## Computed band gap and mean nearest-neighbour distance for crystals of space group Cm that contain oxygen

We ran PBE in Quantum ESPRESSO 7.5 on 9 crystals of space group Cm that contain oxygen. What came out is the band gap and mean nearest-neighbour distance you see in the table. The mean atomic mass isn't a calculated result. It follows straight from the formula. Keep in mind that PBE tends to give band gaps below the measured values.

```
crystal     mean atomic mass (u)  band gap (eV)  mean nearest-neighbour distance (Å)
LiCNO                       12.2            4.8                                 1.44
Sc2SiGeO7                   27.5            4.4                                 1.76
NbVO5                       32.0            1.8                                 1.77
Y2SiGeO7                    35.5            4.4                                 1.80
La2SiGeO7                   44.6            4.3                                 1.82
Lu2AlGaO6                   54.3            3.5                                 1.93
ZrHf2SnO8                   57.9            3.6                                 2.07
Zr2TiPb3O9                  66.4            2.9                                 2.08
MgMnSeO                     43.6            0.0                                 2.27
```

Now compare the mean nearest-neighbour distance with the mean atomic mass. A larger mean nearest-neighbour distance mostly comes with a higher mean atomic mass. But look at MgMnSeO and Lu2AlGaO6. MgMnSeO has the larger mean nearest-neighbour distance, 2.27 Å against 1.93 Å. Yet its mean atomic mass is lower: 43.6 u against 54.3 u. The mean nearest-neighbour distance runs from 1.44 Å for LiCNO up to 2.27 Å for MgMnSeO. Take Sc2SiGeO7 1.76 Å, Y2SiGeO7 1.80 Å, La2SiGeO7 1.82 Å. One element swaps for the next one down the group. The mean nearest-neighbour distance rises each time.